**Computed distance to the site's neighbours and change in volume per atom of point defects in crystals that contain copper**

The table lists the distance to the site's neighbours and change in volume per atom of 8 point defects in crystals that contain copper, which we calculate with PET-MAD-S 1.6 in UPET 0.3.1.

| crystal | crystal structure | defect | mean distance to neighbours (Å) | change in volume (%) |
|---|---|---|---|---|
| MgCu2O3 | Pmmn | 8.33% C | 2.0274 | 0.90 |
| BaCu6As2 | P4/mmm | 25% Ge | 2.4318 | 0.25 |
| Cu4ICl3 | R3m | Se-doped, −1% biaxial strain in the (111) plane, cell of 32 atoms | 2.2901 | -1.22 |
| Cu2SeBr | R3m | 25% Cl | 2.3935 | -1.76 |
| CuRu3 | P-6m2 | 11.1% Ag | 2.7153 | 1.09 |
| GaCoCuAs | Pmn2_1 | Hg-doped, cell of 32 atoms | 2.7184 | 1.65 |
| AlCuSe2 | I-42d | Si-doped, cell of 32 atoms | 2.3352 | -0.51 |
| TiCuSb | P6_3/mmc | Zr-doped, cell of 36 atoms | 3.0428 | 1.65 |

A larger distance to the site's neighbours tends to go with a larger change in volume per atom in this set. One exception involves Cu2SeBr with 25% Cl and MgCu2O3 with 8.33% C. The distance to the site's neighbours of Cu2SeBr with 25% Cl is larger (2.3935 Å against 2.0274 Å), but its change in volume per atom is smaller (-1.76 % against 0.90 %). A distance to the site's neighbours of 2.4318 Å for BaCu6As2 with 25% Ge and 2.3935 Å for Cu2SeBr with 25% Cl puts the two close together, but the change in volume per atom sets them apart: 0.25 % against -1.76 %.